# Films that contain tin, computed ionisation energy, minimum direct gap and electron affinity

This entry records calculated ionisation energy, minimum direct gap and electron affinity for 8 films that contain tin. All values were obtained with PBE as implemented in CP2K. The crystal structures were relaxed beforehand with r2SCAN.

| crystal | crystal structure | film | ionisation energy (eV) | minimum direct gap (eV) | electron affinity (eV) |
|---|---|---|---|---|---|
| YAuSn(110) | half-Heusler | 4.7 Å | 3.88 | 0.41 | 3.480 |
| Ge2SnTe2Se(11-20) | P3m1 | 8.4 Å | 4.92 | 0.95 | 4.123 |
| Si2Ge3Sn(100) | I-4m2 | 6.1 Å, H-capped | 4.50 | 1.10 | 3.409 |
| SiSn(10-10) | wurtzite | 7.3 Å, H-capped | 4.66 | 1.13 | 3.573 |
| Si3Ge2Sn(11-20) | P3m1 | 8.1 Å, H-capped | 4.60 | 1.22 | 3.381 |
| GeSnO4(001) | I4_1/a | 8.0 Å | 7.75 | 1.43 | 6.407 |
| SnO2(0001) | P3_221 | 14.6 Å | 7.26 | 1.80 | 5.474 |
| Si2GeSn(11-20) | P3m1 | 8.2 Å, H-capped | 4.55 | 1.88 | 3.096 |

There is a general tendency for the ionisation energy to be higher in crystals whose electron affinity is larger. The tendency does not hold for YAuSn(110) and Si3Ge2Sn(11-20). Although the electron affinity of YAuSn(110) is larger (3.480 eV, compared with 3.381 eV), its ionisation energy of 3.88 eV is lower than the 4.60 eV of Si3Ge2Sn(11-20). The mean ionisation energy is 4.58 eV among the 4 crystals that contain silicon and 5.95 eV among those that do not.